Table of elastic constant C12 and mean nearest-neighbour distance for crystals that contain aluminium

Using MACE 0.3.16 and MACE-MPA-0, we obtained the elastic constant C12 and mean nearest-neighbour distance of 8 crystals that contain aluminium, listed in the table that follows.

| crystal | structure | C12 (GPa) | mean nearest-neighbour distance (Å) |
|---|---|---|---|
| AlInO3 | R3 | 115.2 | 1.9661 |
| La2AlBiO6 | P4/mmm | 154.5 | 2.1279 |
| Al4Ge | R-3m | 51.2 | 2.4778 |
| AlIn3Sb3N | P3m1 | 53.2 | 2.5538 |
| Al3Ni2Ag3 | P4mm | 112.0 | 2.6080 |
| NbAl5Rh4 | P4/mmm | 132.8 | 2.6117 |
| TiAl3Pt2 | P-3m1 | 108.8 | 2.6776 |
| TaAl12 | Im-3 | 64.1 | 2.7525 |

The mean nearest-neighbour distance is largest for TaAl12 (2.7525 Å) and smallest for AlInO3 (1.9661 Å). In this table, the mean nearest-neighbour distance shows no clear dependence on the elastic constant C12.